# Results for films that contain vanadium: work function and density of states near the Fermi level

Calculations with LDA, run in CP2K 2026.2, provide the work function and density of states near the Fermi level of the 12 films that contain vanadium below. The crystal structures come from an earlier relaxation with a different method, PBE.

```
crystal,crystal structure,film,work function (eV),DOS within 0.2 eV of the Fermi level (states/eV per atom)
VO2(001),P4_2/mnm,5.7 Å,5.3,0.52
VMoN2(11-20),P-6m2,5.6 Å,4.8,0.71
TiVCo2Si2(100),Pmn2_1,5.4 Å,4.9,1.15
VB2(11-20),P6/mmm,4.5 Å,5.8,0.52
TiVSi4(110),F222,8.1 Å,4.4,0.67
VCoSi(010),Pnma,7.1 Å,5.0,1.36
V2Cl(001),C222,17.2 Å,4.9,1.47
V3B2(100),P4/mbm,11.5 Å,4.5,0.64
V3CN2(10-10),P-3m1,5.1 Å,4.7,0.63
TiVGe4(110),F222,4.3 Å,4.7,0.54
VNi2(100),Immm,6.3 Å,4.6,1.24
TiV4Si3(101),I4/mcm,10.6 Å,4.5,0.89
```

No clear pattern connects the work functions in this table with the densities of states near the Fermi level.